### Calculated defect formation energy, maximum gap near the Fermi level, maximum atomic spin moment and outward shift of the neighbours across point defects in crystals that contain oxygen

Using rev-vdW-DF2 in VASP 6.6.1, we calculated the defect formation energy, maximum gap near the Fermi level, maximum atomic spin moment and outward shift of the neighbours of 7 point defects in crystals that contain oxygen, and the results are listed below.

```
crystal,crystal structure,defect,defect formation energy (eV),max. gap near the Fermi level (eV),max. spin moment of an atom (μB),mean outward shift of neighbours (Å)
NiH2O2,P-3m1,"Ni vacancy, +0.75% biaxial strain in the (0001) plane, cell of 44 atoms",0.5,0.283,1.535,0.16
Tl4CdCl4O,I4/mmm,"Tl vacancy, cell of 29 atoms",1.8,2.401,0.203,0.24
CrBrO,Pmmn,"Br vacancy, cell of 23 atoms",2.5,0.430,3.144,0.01
CdH2O2,P-3m1,"H vacancy, cell of 29 atoms",2.8,1.591,0.346,-0.01
CrClO,Pmmn,"O vacancy, cell of 23 atoms",5.0,0.498,2.853,-0.01
SiO2,I4/mcm,"Si vacancy, cell of 23 atoms",13.1,4.061,0.738,0.07
SiGeO4,P-4m2,"Si vacancy, cell of 23 atoms",13.8,1.149,0.771,-0.09
```

There is a general tendency for the maximum gap near the Fermi level to be smaller in crystals whose maximum atomic spin moment is larger. Exceptions exist. Take the Br vacancy in CrBrO: its maximum atomic spin moment, 3.144 μB, is larger than that of the Ni vacancy in NiH2O2, 1.535 μB. Yet its maximum gap near the Fermi level, 0.430 eV, is larger than that of the Ni vacancy in NiH2O2, 0.283 eV. The largest maximum gap near the Fermi level in the table belongs to the Si vacancy in SiO2 (4.061 eV). The smallest maximum gap near the Fermi level belongs to the Ni vacancy in NiH2O2 (0.283 eV).